## Gap between filled and empty levels and maximum atomic spin moment for a set of point defects in crystals that contain fluorine

Calculations with PBEsol+U in SIESTA provided the gap between filled and empty levels and maximum atomic spin moment of 7 point defects in crystals that contain fluorine, which are summarized in the table below. Before these calculations, all structures were relaxed with r2SCAN.

```
crystal	crystal structure	defect	gap between filled and empty levels (eV)	max. spin moment of an atom (μB)
Rb2MnF4	I4/mmm	Ni-doped, cell of 28 atoms	3.60	4.609
MnF2	P4_2/mnm	Fe-doped, cell of 24 atoms	1.96	4.673
NiF2	rutile	Fe-doped, cell of 24 atoms	1.77	3.687
Ba2CuO2F	R-3m	Mg-doped, cell of 42 atoms	0.22	0.328
Cr2F5	C2/c	Cr vacancy (4-fold site), cell of 27 atoms	0.10	3.813
MnSb2F12	–	16.7% Sn, sheet	0.07	4.683
KNiF3	cubic perovskite	Ni vacancy, cell of 39 atoms	0.00	1.753
```

The maximum atomic spin moment does not follow the gap between filled and empty levels in any evident way for this set of crystals. If the table is split into the 3 crystals that contain manganese and the remainder, the mean gap between filled and empty levels is 1.88 eV in the first group and 0.52 eV in the second. At the upper end of the gap between filled and empty levels column stands Ni-doped Rb2MnF4 with 3.60 eV. At the lower end stands the Ni vacancy in KNiF3 with 0.00 eV.